Computed values of volume per atom, density and formation energy for crystals of space group P-3m1

Calculations with PBEsol in VASP were carried out for 9 crystals of space group P-3m1, and the resulting volume per atom, density and formation energy are tabulated below. Unlike the other columns, the mean atomic mass is obtained from the formula alone and was not calculated.

| crystal | volume per atom (Å³) | density (g/cm³) | formation energy (eV/atom) | mean atomic mass (u) |
|---|---|---|---|---|
| LiPS2 | 16.010 | 2.646 | -0.510 | 25.51 |
| MgCu2SiO4 | 10.607 | 4.765 | -1.409 | 30.43 |
| SrMg2Si2 | 25.387 | 2.517 | -0.067 | 38.48 |
| Sr3TiNb2O9 | 12.595 | 5.630 | -3.095 | 42.70 |
| Zr2RuN3 | 10.876 | 8.284 | -1.234 | 54.26 |
| Ni2Cu | 10.684 | 9.374 | 0.026 | 60.31 |
| InCu2 | 15.328 | 8.736 | 0.237 | 80.64 |
| ZnCd5Se6 | 21.688 | 7.027 | -0.449 | 91.77 |
| PtMoTe4 | 24.674 | 8.989 | -0.169 | 133.57 |

The mean atomic mass and the density are seen to rise together in most cases, so that crystals with a higher mean atomic mass tend to show a higher density. The trend does not hold for ZnCd5Se6 and Ni2Cu: although ZnCd5Se6 has the higher mean atomic mass of the two (91.77 u against 60.31 u), its density of 7.027 g/cm³ is lower than the 9.374 g/cm³ of Ni2Cu. The lower density of ZnCd5Se6 compared with Ni2Cu is accounted for entirely by the room its atoms take up, with a volume per atom of 21.688 Å³ against 10.684 Å³. The heavier atoms of ZnCd5Se6 are outweighed by this difference in volume.